This table holds calculated elastic constant C44 and elastic constant C13 for 15 crystals of space group R3m. The method is SevenNet-l3i5, the program SevenNet.

```
crystal      C44 (GPa)  C13 (GPa)
Zr2GaNi8Ag       42.97      147.5
Co2NiIrSi8       27.47      145.6
HfTaSiC          99.47      140.8
V2CoNiSi8        95.40      136.7
ScZnAlO4         63.86      120.0
MgScGa3CdO8      47.66       98.9
ZnCoTeO           4.21       83.5
Mg2Zn2CdO5       26.75       77.1
Al3InP2N2        27.54       66.8
Al5As2P3         31.89       44.2
Zn2AlInP2S2      23.53       40.9
MgCd3Se3S        13.72       31.8
SnPb3             3.69       30.3
CdSnSb2           4.90       28.9
Cs2HfI3Br3        3.16        5.0
```

At 147.5 GPa, the elastic constant C13 of Zr2GaNi8Ag is the highest in the table. At 5.0 GPa, that of Cs2HfI3Br3 is the lowest. Crystals with a higher elastic constant C13 mostly have a higher elastic constant C44 as well.

Compare Co2NiIrSi8 with MgScGa3CdO8: elastic constant C13 145.6 GPa against 98.9 GPa, elastic constant C44 27.47 GPa against 47.66 GPa. The elastic constant C13 of Co2NiIrSi8 is higher, and still its elastic constant C44 is lower. Zr2GaNi8Ag and V2CoNiSi8 also run against the tendency, since the elastic constant C13 is higher for Zr2GaNi8Ag (147.5 GPa against 136.7 GPa) but the elastic constant C44 of Zr2GaNi8Ag (42.97 GPa) is lower than that of V2CoNiSi8 (95.40 GPa). The 3 crystals that contain nickel have a mean elastic constant C13 of 143.3 GPa, the others one of 64.0 GPa.